Calculations with PBEsol in VASP 6.6.1 were made for 7 crystals of space group C2/m, and the effective electron mass and minimum direct gap obtained from them are listed below.

| crystal | electron mass (mₑ) | minimum direct gap (eV) |
|---|---|---|
| GaInSe3 | 0.278 | 1.0 |
| Mg4SiSnO8 | 0.334 | 3.1 |
| Mg6ZnO7 | 0.338 | 4.0 |
| Li2GaInO4 | 0.355 | 3.0 |
| Y2SiGeO7 | 0.476 | 4.4 |
| Ba2LaAg5S6 | 0.537 | 1.4 |
| Ag2TeO3 | 1.019 | 0.9 |

The effective electron mass ranged from 0.278 mₑ for GaInSe3 to 1.019 mₑ for Ag2TeO3. No clear relation between the effective electron mass and the minimum direct gap appeared in this table.